### Calculated values of shear modulus, volume per atom and band gap for crystals that contain oxygen

We calculated the shear modulus, volume per atom and band gap of 10 crystals that contain oxygen with PBE, using CP2K 2026.2, and collect the results in the table below.

```
crystal,structure,shear modulus (GPa),volume per atom (Å³),band gap (eV)
CaZnO2,P-6m2,33.9,14.4,0.7
CaAs2O6,P-31m,60.8,12.2,2.9
SiSn3O8,R-3,103.0,10.6,0.6
BaCaO2,P-6m2,27.7,18.0,2.5
KNaTa2O6,P4/mmm,118.9,12.6,2.2
Lu2Hf2O7,Fd-3m,98.2,12.7,3.0
BaSrHfTiO6,F-43m,102.7,13.6,2.4
PbSbPO6,P312,50.2,13.6,2.0
MoO3,ReO3 type,110.4,14.1,0.0
Y2Te2O,P-6m2,20.6,28.0,0.6
```

- A higher shear modulus is, for most of the crystals, accompanied by a smaller volume per atom.
- This trend is not without exceptions. MoO3 has a higher shear modulus than CaAs2O6 (110.4 GPa against 60.8 GPa), yet its volume per atom is larger (14.1 Å³ against 12.2 Å³).
- The 3 crystals that contain calcium have a mean shear modulus of 40.8 GPa, compared with 86.3 GPa for the remaining crystals.

Band gaps calculated with PBE are usually smaller than measured ones. PBE usually gives volumes slightly larger than measured, and so densities slightly too low.